# Point defects in crystals that contain sulfur, computed maximum gap near the Fermi level and outward shift of the neighbours

Calculated values of maximum gap near the Fermi level and outward shift of the neighbours for 11 point defects in crystals that contain sulfur follow. Method: PBEsol. Program: GPAW.

| crystal | crystal structure | defect | max. gap near the Fermi level (eV) | mean outward shift of neighbours (Å) |
|---|---|---|---|---|
| Ga2CS | Cm | S-on-C antisite, +3.6% biaxial strain in the (10-10) plane, cell of 32 atoms | 0.9 | 0.4 |
| Zr2HfS6 | – | S vacancy (next to 1 Hf and 2 Zr), sheet, cell of 26 atoms | 1.3 | 0.3 |
| GaS | – | Ga-on-S antisite, sheet, cell of 36 atoms | 1.2 | 0.3 |
| MgZn3SeS3 | R3m | Zn vacancy (next to 4 S), cell of 31 atoms | 1.8 | 0.0 |
| Sn2SeS3 | Imm2 | S-on-Se antisite, cell of 24 atoms | 0.6 | 0.0 |
| Mo3Te2S4 | – | Mo vacancy (next to 3 S and 3 Te), sheet, cell of 26 atoms | 0.5 | 0.0 |
| W3TeS5 | – | W vacancy (next to 5 S and 1 Te), sheet, cell of 26 atoms | 0.7 | -0.1 |
| MgZn2S3 | I-4m2 | Zn-on-Mg antisite, cell of 30 atoms | 2.3 | -0.1 |
| Cd5HgS6 | Cm | Cd vacancy (site 1 of 5), cell of 23 atoms | 0.9 | -0.1 |
| ZnS | P6_3mc | S vacancy (site 1 of 2), cell of 31 atoms | 1.7 | -0.2 |
| Zn7Te3Se2S2 | Cm | Zn vacancy (site 7 of 7), cell of 27 atoms | 0.9 | -0.2 |

Across these crystals, the maximum gap near the Fermi level does not follow the outward shift of the neighbours in any clear way.